For 7 crystals that contain bismuth, we calculated maximum zone-centre phonon frequency without LO shift and formation energy with PBEsol as implemented in VASP 6.6.1, and the results are collected below.

```
crystal	max. phonon at Γ, no LO shift (cm⁻¹)	formation energy (eV/atom)
In5BiSb4 (R3m)	175.6	-0.041
PdBiSe (P2_13)	181.4	-0.396
Mg3Bi2 (P-3m1)	230.8	-0.237
BiOF (R-3m)	474.2	-1.867
Ba2Bi2Se3O2 (C2/m)	525.5	-1.539
CuAgBi2O4 (P-6m2)	669.5	-0.822
AlBiO4 (P3_221)	825.7	-1.543
```

Looking at the formation energy, In5BiSb4 sits at the top with -0.041 eV/atom, while BiOF is at the bottom with -1.867 eV/atom. The formation energy and the maximum zone-centre phonon frequency without LO shift tend to move in opposite directions: where the formation energy is higher, the maximum zone-centre phonon frequency without LO shift is mostly lower. The tendency does not hold for CuAgBi2O4 and BiOF. The formation energy is -0.822 eV/atom for CuAgBi2O4 and -1.867 eV/atom for BiOF, while the maximum zone-centre phonon frequency without LO shift is 669.5 cm⁻¹ and 474.2 cm⁻¹ respectively, so the maximum zone-centre phonon frequency without LO shift of CuAgBi2O4 is higher. Taking the 4 crystals that contain oxygen on their own gives a mean formation energy of -1.443 eV/atom, against -0.225 eV/atom for the others.